**Crystals that contain zirconium: calculated band gaps**

Listed below are the calculated band gaps of 13 crystals that contain zirconium. The calculations were done with LDA in Quantum ESPRESSO. We did not relax the structures again. They had already been relaxed with PBE. The mean atomic mass is given for reference. It depends only on the formula and was not computed.

```json
[
  {"crystal": "ZrSi2O6", "structure": "C222", "band gap (eV)": 4.782, "mean atomic mass (u)": 27.04},
  {"crystal": "ZrTiNbO6", "structure": "P3m1", "band gap (eV)": 0.000, "mean atomic mass (u)": 36.44},
  {"crystal": "ZrO2", "structure": "Pbcn", "band gap (eV)": 4.133, "mean atomic mass (u)": 41.07},
  {"crystal": "ZrO2", "structure": "Pca2_1", "band gap (eV)": 3.786, "mean atomic mass (u)": 41.07},
  {"crystal": "ZrHfTi2O8", "structure": "I-4m2", "band gap (eV)": 3.354, "mean atomic mass (u)": 41.12},
  {"crystal": "ZrAl2PbO6", "structure": "I-42m", "band gap (eV)": 2.077, "mean atomic mass (u)": 44.84},
  {"crystal": "Zr3HfO8", "structure": "P-4m2", "band gap (eV)": 3.810, "mean atomic mass (u)": 48.35},
  {"crystal": "Zr2HfTi3N6", "structure": "P3m1", "band gap (eV)": 0.000, "mean atomic mass (u)": 49.05},
  {"crystal": "ZrHf2TiO8", "structure": "P-4m2", "band gap (eV)": 2.239, "mean atomic mass (u)": 52.01},
  {"crystal": "ZrNbN2", "structure": "P-6m2", "band gap (eV)": 0.000, "mean atomic mass (u)": 53.04},
  {"crystal": "Zr2HfTiN4", "structure": "P2/m", "band gap (eV)": 0.000, "mean atomic mass (u)": 58.10},
  {"crystal": "Zr3TaC4", "structure": "Pm-3m", "band gap (eV)": 0.000, "mean atomic mass (u)": 62.83},
  {"crystal": "ZrHf5N6", "structure": "C2/m", "band gap (eV)": 0.000, "mean atomic mass (u)": 88.98}
]
```

Averaged over the 8 crystals that contain oxygen, the band gap is 3.023 eV. For the others, the mean is 0.000 eV. In most cases, a larger band gap goes together with a lower mean atomic mass. A comparison of Zr3HfO8 with ZrTiNbO6 runs against this tendency: Zr3HfO8 has a larger band gap (3.810 eV against 0.000 eV), and yet its mean atomic mass, 48.35 u, is higher than the 36.44 u of ZrTiNbO6.